Densities of states near the Fermi level of crystals that contain carbon

Here we list densities of states near the Fermi level for 9 crystals that contain carbon. The calculations used PBEsol and were run in SIESTA 5.4.2. Before these calculations, all structures had been relaxed with PBE. The column for mean atomic mass is taken from the formula. No calculation was needed for it. Whether a crystal can be made is not shown by these calculations. Some entries are known only in theory.

```
crystal    structure  DOS within 0.2 eV of the Fermi level (states/eV per atom)  mean atomic mass (u)
SiC        NiAs type                                                        0.1                 20.05
MoSiC2           R3m                                                        0.4                 37.01
CaGa2C2         P2/m                                                        0.3                 40.71
Ti3WCN3         P3m1                                                        0.7                 47.68
RuCS          Pmn2_1                                                        0.2                 48.38
LiZr4AlC2      P-6m2                                                        0.6                 52.86
HfTiCN        P4/mmm                                                        0.3                 63.09
TaNb2CN2        Imm2                                                        0.3                 67.80
Nb2WCN2         Amm2                                                        0.1                 68.28
```

The density of states near the Fermi level does not follow the mean atomic mass in any clear way in these data. The mean atomic mass is almost equal for Ti3WCN3 and RuCS, at 47.68 u and 48.38 u. The density of states near the Fermi level is not: 0.7 states/eV per atom for Ti3WCN3, 0.2 states/eV per atom for RuCS.